The table below lists 9 films with (100) faces with their work function and net spin moment per atom, all calculated with r2SCAN in the unnamed plane-wave code. Before these calculations, the structures were relaxed with a different method, PBEsol.

```
crystal            crystal structure                     film  work function (eV)  net moment per atom (μB)
ScVSn2(100)                   Pmn2_1                    4.2 Å               4.371                     0.764
La2Co2Se2O3(100)              I4/mmm                    4.0 Å               4.577                     0.513
Mn2Fe3Co4Ni6(100)                  –  11 Å, Mn at the surface               4.210                     1.884
Ni5Pd(100)                      C2/m                    7.5 Å               4.249                     0.707
CaRuO3(100)                     Pnma                    8.3 Å               4.347                     0.400
Mn4P3Te(100)                       –  10 Å, Te at the surface               4.348                     1.177
Mg3Fe3Cl2F10(100)                  –  10 Å, Cl at the surface               5.933                     0.667
Fe2Ni(100)                      C2/m                   12.3 Å               4.929                     2.086
FeNi(100)                       C2/m                   16.2 Å               4.921                     1.747
```

For this set of crystals, the work function and the net spin moment per atom vary without any clear link between them. For the 4 crystals that contain nickel, the mean net spin moment per atom comes to 1.606 μB. The remaining crystals average 0.704 μB.